### Results for zinc-doped crystals: maximum atomic spin moment and gap between filled and empty levels

This table holds calculated values of maximum atomic spin moment and gap between filled and empty levels for 8 zinc-doped crystals. The calculations used HSE06 and were run in VASP. The crystal structures had been relaxed with r2SCAN before these calculations.

| crystal | crystal structure | defect | max. spin moment of an atom (μB) | gap between filled and empty levels (eV) |
|---|---|---|---|---|
| ScAl2GaN4 | Pm | Zn-doped, cell of 32 atoms | 0.22 | 0.59 |
| Al2O3 | Pbcn | Zn-doped, cell of 40 atoms | 0.26 | 0.76 |
| InAgO2 | R-3m | Zn-doped, cell of 28 atoms | 0.10 | 0.00 |
| TiAl2O5 | Cmcm | Zn-doped, cell of 48 atoms | 0.31 | 1.06 |
| LiNbO3 | R3c | Zn-doped, cell of 40 atoms | 0.73 | 2.19 |
| AlCuO2 | P6_3/mmc | Zn-doped, cell of 32 atoms | 0.20 | 0.41 |
| Al5HO8 | P6_3mc | Zn-doped, cell of 28 atoms | 0.26 | 0.00 |
| CaLaAlO4 | I4mm | Zn-doped, cell of 35 atoms | 0.17 | 0.49 |

The table shows a tendency for the maximum atomic spin moment to rise along with the gap between filled and empty levels. An exception appears between Zn-doped CaLaAlO4 (gap between filled and empty levels 0.49 eV, maximum atomic spin moment 0.17 μB) and Zn-doped Al5HO8 (gap between filled and empty levels 0.00 eV, maximum atomic spin moment 0.26 μB). The gap between filled and empty levels is larger for Zn-doped CaLaAlO4, but its maximum atomic spin moment is smaller.